The table holds 10 crystals of space group Cmm2 that contain oxygen with their lattice parameter b, lattice parameter c and Young's modulus, all calculated with PET-OMat-S using UPET.

```
crystal      b (Å)  c (Å)  Young's modulus (GPa)
TiIr2WO8    6.8382   5.88                 256.48
HfSiGe2O8   6.4621   5.91                 311.95
Nb2RuWO8    6.9253   5.94                 230.61
WSiGe2O8    6.4166   5.96                 317.14
HfTi2NbO8   6.7720   6.15                 253.19
TiIrRu2O8   6.4888   6.20                 259.57
TaNb2VO8    6.8804   6.21                 202.30
Hf2NbAlO8   6.7763   6.24                 262.00
ZrHfTaNbO8  6.9283   6.33                 206.46
IrRu2MoO8   6.4794   6.34                 254.46
```

The Young's modulus runs from 202.30 GPa for TaNb2VO8 up to 317.14 GPa for WSiGe2O8. The Young's modulus and the lattice parameter b tend to move in opposite directions in this table, although a few rows break the pattern. Hf2NbAlO8 and IrRu2MoO8 do not fit the trend: Young's modulus 262.00 GPa against 254.46 GPa, yet lattice parameter b 6.7763 Å against 6.4794 Å, so the lattice parameter b of Hf2NbAlO8 is larger. TiIr2WO8 and HfTi2NbO8 also go against the trend. TiIr2WO8 has the higher Young's modulus of the two (256.48 GPa against 253.19 GPa), but its lattice parameter b is larger than that of HfTi2NbO8 (6.8382 Å against 6.7720 Å). The 5 crystals that contain niobium have a mean Young's modulus of 230.91 GPa, the others one of 279.92 GPa.